**Band gap and effective hole mass of crystals of space group I-4**

The values in the following table are the band gap and effective hole mass of 12 crystals of space group I-4. I obtained them from r2SCAN calculations carried out in VASP.

| crystal | band gap (eV) | hole mass (mₑ) |
|---|---|---|
| KLaZrHfO6 | 4.4 | 1.331 |
| ScPS4 | 1.9 | 1.614 |
| WPb2TeO8 | 2.9 | 1.539 |
| Al2CdTe4 | 2.2 | 0.392 |
| AlTlCdTe4 | 0.7 | 0.248 |
| Al2CuAuSe4 | 1.1 | 0.474 |
| InCu2BTe4 | 1.0 | 0.204 |
| YHf2TaO8 | 4.3 | 1.881 |
| Ga2AgAuS4 | 0.9 | 0.407 |
| GeCS4 | 2.2 | 0.525 |
| Ga4InAs5 | 0.7 | 0.099 |
| Sc2CdTe4 | 1.7 | 2.266 |

A larger effective hole mass mostly goes with a larger band gap in this table. The band gap of Sc2CdTe4 is smaller than that of KLaZrHfO6 (1.7 eV against 4.4 eV), even though Sc2CdTe4 has the larger effective hole mass (2.266 mₑ against 1.331 mₑ). I compared the 3 crystals that contain oxygen with the remainder. Their mean band gap is 3.9 eV, that of the others 1.4 eV.